I ran PBE calculations in Quantum ESPRESSO for 11 crystals that contain lithium, and the table gives the elastic constant C13 and birefringence that came out of them.

```
crystal   structure  C13 (GPa)  birefringence, extraordinary less ordinary index
Li2ZrN2       P-3m1       54.1                                           −0.6172
LiNbO3          R3c       60.3                                           −0.0629
LiAlO2         R-3m       28.5                                           −0.0599
RbLiH2       P4/mmm        8.5                                           −0.0436
CaLiInF6      P-31c       42.6                                           −0.0166
LiF        wurtzite       37.5                                            0.0037
LiBr       wurtzite       13.8                                            0.0091
LiI        wurtzite       10.0                                            0.0113
LiTaO3          R3c       77.6                                            0.0222
LiScF4         R-3m       36.1                                            0.0276
LiHF2          R-3m       26.1                                            0.1002
```

The highest elastic constant C13 in the table belongs to LiTaO3, at 77.6 GPa, and the lowest to RbLiH2, at 8.5 GPa. The elastic constant C13 and the birefringence do not appear to be related in any clear way here. If I take the 3 crystals that contain oxygen, their elastic constants C13 average 55.5 GPa. For the rest of the table the average is 28.6 GPa.